For 9 crystals that contain hafnium, the following table gives the mean nearest-neighbour distance and band gap. These values come from calculations with LDA, carried out in SIESTA 5.4.2. The mean atomic mass given in the table is not a result of the calculations but follows directly from the chemical formula.

```
crystal	structure	mean nearest-neighbour distance (Å)	mean atomic mass (u)	band gap (eV)
HfTi3O8	Cmmm	1.946	37.51	1.924
ZrHfO4	Cmmm	2.065	55.62	3.535
ZrHf3O8	P-4m2	2.059	62.89	4.215
ZrHfS4	P-4m2	2.513	66.33	0.537
HfMoS4	P-6m2	2.454	67.11	0.000
Hf2Nb2MoC5	R-3m	2.222	69.88	0.000
HfWSeS3	P3m1	2.477	89.58	0.000
ZrHfTeSe3	Pm	2.677	105.70	0.000
HfMnIrGe	F-43m	2.637	124.57	0.146
```

- If we separate out the 3 crystals that contain oxygen, their mean band gap is 3.225 eV, while the others average 0.114 eV.
- If we order the crystals by mean atomic mass, we see that those with a higher mean atomic mass mostly have a smaller band gap, though not in every case.
- Compare HfMnIrGe with HfMoS4: HfMnIrGe has the higher mean atomic mass, 124.57 u against 67.11 u, while its band gap of 0.146 eV is larger than the 0.000 eV of HfMoS4.
- Likewise, ZrHf3O8 has a higher mean atomic mass than HfTi3O8, at 62.89 u compared with 37.51 u, and yet the band gap of ZrHf3O8 (4.215 eV) is larger than that of HfTi3O8 (1.924 eV).

Calculations with LDA usually underestimate band gaps, so the values here are likely smaller than measured ones.